The table lists mean nearest-neighbour distance, layer spacing and interlayer binding energy for 9 sheets that contain sulfur, calculated with PBE+D3(BJ) in VASP 6.6.1.

```
crystal                          form  mean nearest-neighbour distance (Å)  layer spacing (Å)  binding energy of the two layers (J/m²)
BeSiCS             parallel, S over S                                 1.89              6.058                                   0.3935
GaInS2         turned 180°, S over Ga                                 2.44              7.949                                   0.2828
TaSeS             parallel, Se over S                                 2.51              6.659                                   0.3756
ScGaS3             parallel, S over S                                 2.34              9.575                                   0.2334
GaSbSe2S         parallel, Se over Se                                 2.63              9.080                                   0.3570
TiS2              parallel, S over Ti                                 2.41              5.816                                   0.4218
ZnIn2S4   parallel, S over a deeper S                                 2.44             12.241                                   0.5137
TiSeS             parallel, S over Ti                                 2.45              5.997                                   0.4387
GaInSeS       turned 180°, Se over Ga                                 2.51              8.114                                   0.2861
```

- Across the table, the mean nearest-neighbour distance ranges from 1.89 Å for BeSiCS to 2.63 Å for GaSbSe2S.
- Between mean nearest-neighbour distance and layer spacing there is no evident correlation here.
- ZnIn2S4 and TiSeS have nearly the same mean nearest-neighbour distance (2.44 Å and 2.45 Å), but their layer spacing differs clearly: 12.241 Å and 5.997 Å.